Change in volume per atom and distance to the site's neighbours of point defects in crystals that contain sulfur

This file covers 10 point defects in crystals that contain sulfur. Their change in volume per atom and distance to the site's neighbours are results of calculations with PET-OMat-S+D3(BJ) in UPET, not measured values.

```json
[
  {"crystal": "SnSeS", "crystal structure": "P2/m", "defect": "P-doped, cell of 24 atoms", "change in volume (%)": -3.198, "mean distance to neighbours (Å)": 2.5982},
  {"crystal": "Sn2SeS3", "crystal structure": "P3m1", "defect": "N-doped, cell of 24 atoms", "change in volume (%)": -2.392, "mean distance to neighbours (Å)": 2.1955},
  {"crystal": "Zn3CdSe2S2", "crystal structure": "P3m1", "defect": "25% P", "change in volume (%)": -1.715, "mean distance to neighbours (Å)": 2.4251},
  {"crystal": "SeS", "crystal structure": "P2", "defect": "8.33% Sb", "change in volume (%)": -1.001, "mean distance to neighbours (Å)": 2.6243},
  {"crystal": "Zn3In2S6", "crystal structure": "P3m1", "defect": "Li-doped, cell of 33 atoms", "change in volume (%)": -0.157, "mean distance to neighbours (Å)": 2.3626},
  {"crystal": "Hf2TiS6", "crystal structure": "P-3m1", "defect": "12.5% In", "change in volume (%)": 0.248, "mean distance to neighbours (Å)": 2.5992},
  {"crystal": "Cd2SeS", "crystal structure": "P3m1", "defect": "25% As", "change in volume (%)": 1.224, "mean distance to neighbours (Å)": 2.6418},
  {"crystal": "Hf4Se7S", "crystal structure": "Cm", "defect": "Bi-doped, cell of 24 atoms", "change in volume (%)": 1.229, "mean distance to neighbours (Å)": 3.0448},
  {"crystal": "HfSeS", "crystal structure": "P3m1", "defect": "25% Bi", "change in volume (%)": 1.883, "mean distance to neighbours (Å)": 3.0611},
  {"crystal": "Hf2PtS6", "crystal structure": "P-3m1", "defect": "I-doped, cell of 36 atoms", "change in volume (%)": 2.266, "mean distance to neighbours (Å)": 2.9102}
]
```

The distance to the site's neighbours and the change in volume per atom broadly increase together: where the distance to the site's neighbours is larger, the change in volume per atom is usually larger. The tendency does not hold for P-doped SnSeS and Li-doped Zn3In2S6. Although the distance to the site's neighbours of P-doped SnSeS is larger (2.5982 Å compared with 2.3626 Å), its change in volume per atom, -3.198 %, is smaller than that of Li-doped Zn3In2S6, -0.157 %. The mean change in volume per atom is 1.407 % for the 4 crystals that contain hafnium and -1.206 % for the rest of the table. P-doped SnSeS and Hf2TiS6 with 12.5% In have nearly the same distance to the site's neighbours (2.5982 Å and 2.5992 Å) but clearly different values of the change in volume per atom (-3.198 % and 0.248 %).